For 9 point defects in crystals that contain tellurium, the table gives the change in volume per atom and distance to the site's neighbours as GFN1-xTB calculations in tblite yield them.

```
crystal,crystal structure,defect,change in volume (%),mean distance to neighbours (Å)
Bi4TeSe,P-3m1,16.7% Br,0.63,3.2670
BeTe,zinc blende,12.5% S,-3.73,2.2424
Mo4TeSe4S3,Cm,"As-doped, cell of 24 atoms",-2.91,2.6051
CdPb3Te4,R-3m,"In-doped, cell of 32 atoms",-0.41,3.1396
Be4Te3Se,P-43m,"As-doped, cell of 32 atoms",-1.68,2.2641
W4TeS7,P3m1,"P-doped, cell of 36 atoms",-0.64,2.4787
Mo4TeSe5S2,P3m1,6.67% Cl,0.69,2.9062
WMo3TeSe7,Cm,"As-doped, cell of 24 atoms",-3.33,2.6048
Mo3TeSe4S,Cm,"Sb-doped, cell of 27 atoms",-2.24,2.7527
```

The distance to the site's neighbours ranges from 2.2424 Å for BeTe with 12.5% S to 3.2670 Å for Bi4TeSe with 16.7% Br. The change in volume per atom and the distance to the site's neighbours mostly rise together in this table. One exception involves As-doped Be4Te3Se and As-doped Mo4TeSe4S3. Although As-doped Be4Te3Se has the larger change in volume per atom, with −1.68 % against −2.91 %, its distance to the site's neighbours of 2.2641 Å is smaller than that of As-doped Mo4TeSe4S3, 2.6051 Å. Another pair runs against the tendency. Although P-doped W4TeS7 shows the larger change in volume per atom (−0.64 %, compared with −2.24 % for Sb-doped Mo3TeSe4S), its distance to the site's neighbours of 2.4787 Å is smaller than that of Sb-doped Mo3TeSe4S (2.7527 Å).